For 6 crystals of space group Pm-3m that contain nitrogen, the elastic constant C44, electron–phonon coupling constant and Drude plasma energy were calculated in the unnamed plane-wave code with PBEsol. The results are tabulated here.

```json
[
  {"crystal": "La3ScN", "C44 (GPa)": 35.2, "electron–phonon coupling λ": 0.7, "Drude plasma energy (eV)": 4.398},
  {"crystal": "La3YN", "C44 (GPa)": 34.2, "electron–phonon coupling λ": 0.7, "Drude plasma energy (eV)": 4.261},
  {"crystal": "La3AlN", "C44 (GPa)": 39.1, "electron–phonon coupling λ": 0.4, "Drude plasma energy (eV)": 3.783},
  {"crystal": "La3InN", "C44 (GPa)": 40.9, "electron–phonon coupling λ": 0.4, "Drude plasma energy (eV)": 3.601},
  {"crystal": "Ti3CdN", "C44 (GPa)": 84.1, "electron–phonon coupling λ": 0.4, "Drude plasma energy (eV)": 2.896},
  {"crystal": "Ca3GeN", "C44 (GPa)": 44.2, "electron–phonon coupling λ": 0.4, "Drude plasma energy (eV)": 2.862}
]
```

Range of the elastic constant C44: from 34.2 GPa for La3YN to 84.1 GPa for Ti3CdN. In most cases, the Drude plasma energy is lower where the elastic constant C44 is higher. La3ScN runs against this: its elastic constant C44 is higher than that of La3YN (35.2 GPa against 34.2 GPa), yet its Drude plasma energy is higher (4.398 eV against 4.261 eV).